# Log entry, point defects in crystals that contain phosphorus: distance to the site's neighbours and change in volume per atom

The table below lists the distance to the site's neighbours and change in volume per atom of 9 point defects in crystals that contain phosphorus, all calculated with GFN1-xTB in tblite.

```
crystal    crystal structure                                                                defect  mean distance to neighbours (Å)  change in volume (%)
Al2AsP                  P3m1                                            Be-doped, cell of 48 atoms                             2.31                  -1.3
InP                 wurtzite                                            Hg-doped, cell of 48 atoms                             2.60                  -0.2
AlP                 wurtzite                                            As-doped, cell of 36 atoms                             2.46                  -0.2
GaInAsP                 P3m1                                                                25% Hg                             2.58                  -0.1
In4As3P                P-42m                      8.33% S, +1.6% biaxial strain in the (001) plane                             2.62                   0.2
GaAlP2                   R3m                                                              14.3% Si                             2.30                   0.6
Ga4As3P                  R3m  Sn-doped, −0.5% biaxial strain in the (0001) plane, cell of 32 atoms                             2.66                   0.9
AlGa2As2P                 Cm                       16.7% Cd, −1% biaxial strain in the (001) plane                             2.62                   1.3
BP                      R-3m                                                              6.25% Ge                             2.12                   1.4
```

Of all the entries, BP with 6.25% Ge has the largest change in volume per atom, at 1.4 %, and Be-doped Al2AsP has the smallest, at -1.3 %. In this table, the distance to the site's neighbours and the change in volume per atom show no clear relation to each other.